Table of minimum direct gap, layer spacing, ionisation energy and electron affinity for sheets that contain bismuth

For 6 sheets that contain bismuth, I calculated the minimum direct gap, layer spacing, ionisation energy and electron affinity with PBE+D4 in CP2K. The results are in the table below.

```
crystal                        form  minimum direct gap (eV)  layer spacing (Å)  ionisation energy (eV)  electron affinity (eV)
BiSbTe3                    2 layers                     0.47              10.11                    4.10                     3.7
Bi2Te2Se                   2 layers                     0.60              10.02                    5.00                     4.5
BiSbTe2Se                  2 layers                     0.51               9.93                    4.97                     4.5
Bi4Te2Se3S                 2 layers                     0.46               9.76                    5.06                     4.6
Bi2TeSe2                   2 layers                     0.58               9.81                    5.33                     4.8
Bi2Se3      turned 180°, Se over Se                     0.82              10.58                    5.72                     5.0
```

The electron affinity is largest for Bi2Se3 and smallest for BiSbTe3, at 5.0 eV and 3.7 eV. There is a general tendency for the ionisation energy to be higher where the electron affinity is larger.